# Table of elastic constant C44, maximum zone-centre phonon frequency without LO shift, elastic constant C33 and Young's modulus for crystals that contain scandium

The table lists the elastic constant C44, maximum zone-centre phonon frequency without LO shift, elastic constant C33 and Young's modulus of 12 crystals that contain scandium. All values were calculated with PET-MAD-S 1.6+D3(BJ) in UPET 0.3.1.

```
crystal	structure	C44 (GPa)	max. phonon at Γ, no LO shift (cm⁻¹)	C33 (GPa)	Young's modulus (GPa)
MgScSe2I	I-4m2	13.3	295	98.8	41
ScSbTeSe2	R3m	23.8	257	58.1	64
YSc4N5	I4/m	156.3	575	396.2	368
ScInN2	R3m	38.1	585	237.5	129
ScBiTe2Se	R3m	23.8	241	55.5	61
Sc3Al4InN8	R-3m	163.0	741	538.4	413
ScInN2	R-3m	95.5	616	384.4	299
ScSbI6	R3	5.3	209	17.6	19
ScAl2InN4	R-3m	146.0	757	519.2	387
YSc2InN4	R3m	108.8	649	375.3	303
YScAlN3	P3m1	136.8	714	428.7	317
Sc3Ga3WO12	R3	88.2	892	340.2	195
```

The table shows a tendency. The elastic constant C33 mostly grows with the maximum zone-centre phonon frequency without LO shift. Sc3Ga3WO12 and YSc4N5 go against this tendency. The maximum zone-centre phonon frequency without LO shift of Sc3Ga3WO12 is higher, at 892 cm⁻¹ against 575 cm⁻¹. Yet its elastic constant C33 is lower, at 340.2 GPa against 396.2 GPa.